The table below lists distance to the site's neighbours, change in volume per atom and density of states near the Fermi level for 15 point defects in crystals that contain germanium, all calculated with r2SCAN in the unnamed plane-wave code.

| crystal | crystal structure | defect | mean distance to neighbours (Å) | change in volume (%) | DOS within 0.4 eV of the Fermi level (states/eV per atom) |
|---|---|---|---|---|---|
| Si3Ge3Sn2C2 | Cm | Ga-doped, cell of 30 atoms | 2.08 | -1.97 | 0.09 |
| PdGe | Pnma | 12.5% Si | 2.61 | -1.02 | 0.27 |
| W2Si3Ge | Cmmm | V-doped, cell of 24 atoms | 2.57 | -0.76 | 0.18 |
| Si2Ge3Sn5 | R3m | In-doped, cell of 30 atoms | 2.75 | -0.42 | 0.11 |
| Si9GeC4 | Cm | Ga-doped, cell of 28 atoms | 1.98 | -0.04 | 0.10 |
| Mo3Ge | Pm-3n | W-doped, cell of 32 atoms | 2.87 | 0.08 | 0.48 |
| Ti6SiGe2 | P-62m | As-doped, cell of 54 atoms | 2.59 | 0.08 | 0.61 |
| LaCu2Ge2 | I4/mmm | Ru-doped, cell of 25 atoms | 2.45 | 0.60 | 0.34 |
| SiGe4Sn2Pb | Pm | 12.5% Bi | 2.76 | 1.20 | 0.19 |
| HfWGeC | R3m | O-doped, cell of 28 atoms | 2.37 | 1.31 | 0.45 |
| Ti4Co7Ge6 | Im-3m | 8.33% Sb | 2.48 | 1.73 | 0.78 |
| Ge3C | C2/m | 3.33% Sb | 2.21 | 1.75 | 0.10 |
| Hf2Ge | I4/mcm | In-doped, cell of 24 atoms | 2.86 | 2.00 | 0.45 |
| Ge2Sn3 | R-3m | Bi-doped, cell of 30 atoms | 2.91 | 2.31 | 0.18 |
| Si3Ge2SnC2 | P3m1 | Bi-doped, cell of 32 atoms | 2.56 | 3.83 | 0.10 |

The change in volume per atom of Bi-doped Si3Ge2SnC2 is largest in the table at 3.83 %, while that of Ga-doped Si3Ge3Sn2C2 is smallest at -1.97 %. Distance to the site's neighbours and change in volume per atom look unrelated in this set, at least as far as we can tell from the table. V-doped W2Si3Ge and Bi-doped Si3Ge2SnC2 have nearly the same distance to the site's neighbours (2.57 Å and 2.56 Å) but clearly different changes in volume per atom: -0.76 % and 3.83 %.